Calculated mean nearest-neighbour distance and Young's modulus of crystals that contain titanium

The following table covers 10 crystals that contain titanium. The mean nearest-neighbour distance and Young's modulus given there were calculated in SevenNet with SevenNet-l3i5.

| crystal | structure | mean nearest-neighbour distance (Å) | Young's modulus (GPa) |
|---|---|---|---|
| HfTiRu2N2 | Pm | 2.080 | 174 |
| Ba2TiMnO6 | P4/mmm | 2.169 | 231 |
| TiPtSi2 | Pmn2_1 | 2.531 | 130 |
| HfTi2NbO8 | Cmmm | 2.015 | 226 |
| TiCo3 | Cu3Au type | 2.547 | 113 |
| HfTiSi4 | F222 | 2.609 | 166 |
| Ti2MnIr | P4/mmm | 2.645 | 140 |
| ZrHfTi2N4 | C2/m | 2.180 | 319 |
| TiNb2N3 | C2/m | 2.157 | 246 |
| TiMoSi2 | Pmn2_1 | 2.510 | 168 |

At 2.645 Å, the mean nearest-neighbour distance of Ti2MnIr is the largest in the table. That of HfTi2NbO8, at 2.015 Å, is the smallest. The mean nearest-neighbour distance and the Young's modulus tend to move in opposite directions: crystals with a larger mean nearest-neighbour distance mostly show a lower Young's modulus. This does not hold for ZrHfTi2N4 and HfTiRu2N2. The mean nearest-neighbour distance of ZrHfTi2N4 is larger, at 2.180 Å against 2.080 Å, but its Young's modulus is higher, at 319 GPa against 174 GPa. The mean nearest-neighbour distance is 2.169 Å for Ba2TiMnO6 and 2.180 Å for ZrHfTi2N4, practically the same. The Young's modulus, by contrast, is 231 GPa and 319 GPa respectively.

Please bear in mind that some of these crystals exist only on paper, and calculations of this kind cannot show whether all of them can be made.